# Table of formation energy, lattice parameter a, maximum zone-centre phonon frequency without LO shift and density of states near the Fermi level for crystals with the Heusler structure

For 15 crystals with the Heusler structure, formation energy, lattice parameter a, maximum zone-centre phonon frequency without LO shift and density of states near the Fermi level were computed at the LDA level with Quantum ESPRESSO, as listed below.

| crystal | formation energy (eV/atom) | a (Å) | max. phonon at Γ, no LO shift (cm⁻¹) | DOS within 0.2 eV of the Fermi level (states/eV per atom) |
|---|---|---|---|---|
| LiAl2Ru | −0.51 | 5.92 | 457.5 | 0.37 |
| Li2CuAs | −0.35 | 5.83 | 406.3 | 0.30 |
| Li2AuAs | −0.51 | 6.07 | 367.8 | 0.29 |
| Al2CoCu | −0.40 | 5.71 | 338.9 | 0.49 |
| MnCo2Si | −0.41 | 5.51 | 331.4 | 0.35 |
| Al2CuRh | −0.64 | 5.89 | 317.7 | 0.34 |
| Co2RuSi | −0.03 | 5.64 | 268.2 | 1.53 |
| Al2CuAg | −0.04 | 6.09 | 245.3 | 0.37 |
| TaInNi2 | −0.22 | 6.04 | 201.9 | 0.54 |
| YInCu2 | −0.37 | 6.45 | 198.6 | 0.33 |
| TiInAg2 | −0.08 | 6.47 | 186.9 | 0.57 |
| TaNi2Pb | 0.11 | 6.14 | 160.9 | 0.46 |
| HfInPd2 | −0.75 | 6.44 | 159.9 | 0.57 |
| YInAu2 | −0.77 | 6.81 | 158.2 | 0.40 |
| HfGaPd2 | −0.78 | 6.28 | 154.8 | 0.56 |

The maximum zone-centre phonon frequency without LO shift is highest for LiAl2Ru at 457.5 cm⁻¹ and lowest for HfGaPd2 at 154.8 cm⁻¹. The maximum zone-centre phonon frequency without LO shift and the lattice parameter a tend to move in opposite directions across the table.

Counterexample: LiAl2Ru, maximum zone-centre phonon frequency without LO shift 457.5 cm⁻¹, lattice parameter a 5.92 Å, against MnCo2Si, maximum zone-centre phonon frequency without LO shift 331.4 cm⁻¹, lattice parameter a 5.51 Å. The maximum zone-centre phonon frequency without LO shift is higher for LiAl2Ru, the lattice parameter a larger. Mean maximum zone-centre phonon frequency without LO shift: 410.5 cm⁻¹ for the 3 entries that contain lithium, 226.9 cm⁻¹ for the rest.